**Calculated values of volume per atom and density of states near the Fermi level across crystals that contain tin**

Using PBEsol as implemented in GPAW, we computed the volume per atom and density of states near the Fermi level of 14 crystals that contain tin. The table below summarizes these values. The column for mean atomic mass is derived from each formula and does not depend on the calculations.

```
crystal,structure,volume per atom (Å³),DOS within 0.2 eV of the Fermi level (states/eV per atom),mean atomic mass (u)
V2SnPbH2,Pmm2,12.9,0.90,71.64
HfNi4Sn,F-43m,13.2,0.84,88.66
Ni2PtSn,Heusler,13.7,0.58,107.79
TaSi2SnC2,P3m1,14.2,0.53,63.31
TiMn2Sn,Ama2,14.5,0.87,69.11
CuSnO2,I4mm,15.3,0.54,53.56
LiAgPtSn,F-43m,16.4,0.31,107.15
AgPd2Sn2,P3m1,19.1,0.33,111.63
GaAuSn,I4mm,20.1,0.43,128.47
Ge4SnC,P3m1,21.0,0.19,70.21
GaSnSbS4,I-4m2,21.8,0.24,62.63
InAgSn,Imm2,22.3,0.39,113.80
Si2Ge4SnPb,Fmm2,25.4,0.04,84.07
CdSnPbTe3,P3m1,30.2,0.11,136.85
```

The density of states near the Fermi level ranges from 0.04 states/eV per atom for Si2Ge4SnPb up to 0.90 states/eV per atom for V2SnPbH2. Crystals with a larger volume per atom tend to have a lower density of states near the Fermi level. Compare TiMn2Sn with Ni2PtSn. The volume per atom is larger for TiMn2Sn (14.5 Å³ against 13.7 Å³), but the density of states near the Fermi level of TiMn2Sn is higher (0.87 states/eV per atom against 0.58 states/eV per atom).